### Crystals that contain zirconium: minimum optical phonon frequency and density

The table below lists the minimum optical phonon frequency and density of 14 crystals that contain zirconium, calculated with SevenNet-0 in SevenNet 0.13.0. Mean atomic masses were obtained from the formulas, not from the calculations.

| crystal | mean atomic mass (u) | min. optical phonon at Γ (cm⁻¹) | density (g/cm³) |
|---|---|---|---|
| ZrSiGeO6 (P2) | 32.0 | -77 | 2.829 |
| ZrSn2Pb3O9 (Cmmm) | 72.9 | -138 | 8.426 |
| ZrTiPb2O6 (Amm2) | 64.9 | 23 | 7.505 |
| Zr4HfS10 (I4/m) | 57.6 | 80 | 4.676 |
| ZrHf3O8 (P-4m2) | 62.9 | -50 | 9.172 |
| ZrHfO4 (Cmmm) | 55.6 | 96 | 7.088 |
| ZrHfTi2Si4 (Pm) | 59.7 | 112 | 6.087 |
| ZrHf2NbO8 (R3m) | 55.8 | 77 | 8.471 |
| Sr2Zr2Se3O3 (Pmmm) | 64.3 | -373 | 4.897 |
| ZrTi2TaO8 (Cmm2) | 41.3 | 82 | 5.834 |
| ZrHf3S8 (P-4m2) | 73.6 | 17 | 5.963 |
| ZrSiSn2O8 (P3m1) | 40.4 | -135 | 2.534 |
| CaZrAl2O6 (R32) | 28.1 | -201 | 4.619 |
| ZrNbN2 (P4/mmm) | 53.0 | -216 | 7.476 |

The minimum optical phonon frequency ranges from -373 cm⁻¹ for Sr2Zr2Se3O3 to 112 cm⁻¹ for ZrHfTi2Si4. Between density and minimum optical phonon frequency, the table shows no evident trend. Split by whether they contain hafnium, the crystals give mean values of minimum optical phonon frequency of 55 cm⁻¹ for the 6 that do and -129 cm⁻¹ for those that do not. Frequencies printed as negative are imaginary. They indicate that the structure is not stable in the form listed here.